We collect here the electron affinity, band gap and ionisation energy of 14 films that contain oxygen. Each value was computed with AM05 using SIESTA. Before these calculations, all structures had been relaxed with PBEsol.

| crystal | crystal structure | film | electron affinity (eV) | band gap (eV) | ionisation energy (eV) |
|---|---|---|---|---|---|
| NbCuO3(11-20) | R-3c | 7.7 Å | 4.464 | 1.0 | 5.44 |
| GeO2(110) | rutile | 15.7 Å | 6.344 | 1.3 | 7.64 |
| Ge2PNO(010) | Cc | 9.3 Å | 4.229 | 1.3 | 5.52 |
| MgSnO2(010) | P2_1/m | 5.3 Å | 2.733 | 1.5 | 4.19 |
| CdAs2O6(11-20) | P-31m | 7.3 Å | 5.912 | 1.5 | 7.43 |
| TiO2(101) | P4_2/mnm | 7.4 Å | 4.367 | 1.9 | 6.26 |
| TaNbO5(010) | Cm | 9.6 Å | 3.937 | 2.0 | 5.89 |
| HfTiO4(100) | P-42_1m | 7.1 Å | 4.791 | 2.6 | 7.38 |
| VTlO3(010) | Pbcm | 11.0 Å | 3.906 | 2.7 | 6.63 |
| ZrTiO4(001) | C2/m | 19.4 Å | 4.991 | 2.9 | 7.94 |
| TaAlO4(010) | Pbcn | 16.9 Å | 3.745 | 3.1 | 6.89 |
| Ga2O3(0001) | R-3c | 6.7 Å | 3.949 | 3.2 | 7.16 |
| LuYO3(11-20) | P6_3/mmc | 3.6 Å | 1.510 | 3.4 | 4.94 |
| ZrO2(010) | Pnma | 6.8 Å | 2.064 | 3.5 | 5.57 |

Crystals with a higher ionisation energy tend to have a larger electron affinity. TaAlO4(010) runs against this tendency when compared with NbCuO3(11-20). Its ionisation energy is higher, with 6.89 eV as opposed to 5.44 eV. Its electron affinity, however, is smaller, with 3.745 eV as opposed to 4.464 eV.

The tendency also fails for VTlO3(010) and Ge2PNO(010). Of the two, VTlO3(010) has the higher ionisation energy, at 6.63 eV, while Ge2PNO(010) has 5.52 eV. The electron affinity of VTlO3(010), at 3.906 eV, is smaller than that of Ge2PNO(010), at 4.229 eV. Averaged over the 3 crystals that contain titanium, the ionisation energy is 7.19 eV. For the rest of the table the mean is 6.12 eV. With 5.52 eV and 5.57 eV, the ionisation energies of Ge2PNO(010) and ZrO2(010) are close. Their electron affinities of 4.229 eV and 2.064 eV are not.